This table holds calculated effective hole mass, effective electron mass and minimum direct gap for 15 crystals of space group Cm. The method was PBEsol, run in GPAW. The mean atomic mass comes from the formula alone. No calculation is needed for it.

\begin{tabular}{lrrrr}
\hline
crystal & hole mass (mₑ) & electron mass (mₑ) & mean atomic mass (u) & minimum direct gap (eV) \\
\hline
Ca4IBr7 & 1.491 & 0.73 & 70.5 & 3.90 \\
CsRb3Se6 & 1.487 & 0.51 & 86.3 & 0.89 \\
Al3InSn2O8 & 1.037 & 0.33 & 40.1 & 1.68 \\
Na3Cu5O4 & 0.920 & 1.05 & 37.6 & 0.88 \\
Mg3Zn5O8 & 0.694 & 0.22 & 33.0 & 1.42 \\
AlGaIn2Se6 & 0.690 & 0.15 & 80.0 & 0.84 \\
Mg3Cd3Se2S4 & 0.472 & 0.27 & 58.0 & 0.57 \\
Zn3Cd3SeS5 & 0.325 & 0.13 & 64.4 & 1.23 \\
Cd4TeS3 & 0.220 & 0.09 & 84.2 & 0.36 \\
Al2InAs3 & 0.196 & 0.08 & 65.6 & 1.05 \\
Zn3Cd3Te5S & 0.185 & 0.08 & 100.3 & 0.60 \\
Mg2ZnHg2Te5 & 0.180 & 0.08 & 115.3 & 0.73 \\
ZnCd4Te5 & 0.150 & 0.06 & 115.3 & 0.74 \\
AlGa2As3 & 0.117 & 0.05 & 65.2 & 0.73 \\
Al2GaIn2As5 & 0.106 & 0.04 & 72.8 & 0.56 \\
\hline
\end{tabular}

The effective hole mass tends to follow the minimum direct gap. It is mostly larger where the minimum direct gap is larger. Check AlGa2As3 and Cd4TeS3 for yourself. AlGa2As3 has the larger minimum direct gap (0.73 eV, against 0.36 eV for Cd4TeS3), yet its effective hole mass (0.117 mₑ) is smaller than that of Cd4TeS3 (0.220 mₑ). With 0.89 eV and 0.88 eV, the minimum direct gap of CsRb3Se6 and Na3Cu5O4 is nearly the same. The effective hole mass of CsRb3Se6 is 1.487 mₑ, that of Na3Cu5O4 is 0.920 mₑ. In minimum direct gap, Ca4IBr7 leads the table with 3.90 eV. Cd4TeS3 comes last with 0.36 eV.